### Computed values for films with (001) faces: net spin moment per atom, work function and density of states near the Fermi level

The table below gives the net spin moment per atom, work function and density of states near the Fermi level of 9 films with (001) faces, calculated with r2SCAN in the unnamed code. All crystal structures were relaxed beforehand with PBEsol.

| crystal | crystal structure | film | net moment per atom (μB) | work function (eV) | DOS within 0.2 eV of the Fermi level (states/eV per atom) |
|---|---|---|---|---|---|
| HfVSe4(001) | P2_1/c | 8.9 Å | 0.17 | 5.4 | 0.378 |
| Nb4CrN5(001) | I4/mmm | 11.0 Å | 0.32 | 3.1 | 0.404 |
| CoCu3(001) | Cmcm | 5.3 Å | 0.48 | 4.6 | 0.508 |
| CrCoSi2(001) | P2_1 | 9.0 Å | 0.49 | 3.9 | 0.448 |
| Ni2Pt(001) | – | 12 Å, Ni at the surface | 0.71 | 4.4 | 1.172 |
| AlCo2Cu(001) | C2/c | 6.2 Å | 0.79 | 4.7 | 0.524 |
| MnSe2(001) | Pa-3 | 8.7 Å | 0.91 | 4.8 | 0.486 |
| FeCo2Ru(001) | – | 8 Å, Ru at the surface | 2.09 | 4.9 | 0.680 |
| FeCo(001) | – | 8 Å, Fe at the surface | 2.32 | 4.9 | 0.558 |

The values of net spin moment per atom span the interval between HfVSe4(001), with 0.17 μB, and FeCo(001), with 2.32 μB. The densities of states near the Fermi level and net spin moments per atom broadly rise together: crystals with a higher density of states near the Fermi level mostly show a larger net spin moment per atom. One departure from the tendency involves Ni2Pt(001) and MnSe2(001). Although Ni2Pt(001) has the higher density of states near the Fermi level of the two, at 1.172 states/eV per atom against 0.486 states/eV per atom, its net spin moment per atom of 0.71 μB is smaller than the 0.91 μB of MnSe2(001). The 5 crystals that contain cobalt have a mean net spin moment per atom of 1.23 μB, against 0.53 μB for the rest.